For 15 crystals that contain calcium, the density of states near the Fermi level and net spin moment per atom were calculated with PBE using SIESTA. The results are given below. The geometries used here had been relaxed with PBEsol. The mean atomic mass is derived from the formula of each crystal and is not a calculated quantity.

```
crystal     structure  DOS within 0.2 eV of the Fermi level (states/eV per atom)  net moment per atom (μB)  mean atomic mass (u)
CaLaMn2O6       Fm-3m                                                        0.1                      0.70                    38
CaMnBi2        P4/nmm                                                        0.6                      0.93                   128
CaCo2P2        I4/mmm                                                        0.5                      0.22                    44
SrCaVO4          I4mm                                                        0.3                      0.12                    35
BaCaCr2O6      P4/mmm                                                        0.7                      0.40                    38
SrCaHfRuO6        I-4                                                        0.3                      0.20                    50
Ca2FeMoSi2      P-4m2                                                        0.6                      0.39                    48
Ca2VMnO6       P4/mmm                                                        0.2                      0.28                    28
BaCaVO4          I4mm                                                        0.4                      0.12                    42
CaMn2Ge2       I4/mmm                                                        0.5                      0.86                    59
CaCoNiP2        I-4m2                                                        0.7                      0.16                    44
Ca2MnCoO6      P4/mmm                                                        0.6                      0.49                    29
CaMn2P2         P-3m1                                                        0.6                      0.73                    42
CaVPbO4          I4mm                                                        0.3                      0.13                    52
CaIrO3           Cmcm                                                        0.7                      0.00                    56
```

No consistent relation between the net spin moment per atom and the density of states near the Fermi level is apparent here.

The results do not indicate which of these crystals can actually be made. Some of them have so far only been proposed on paper.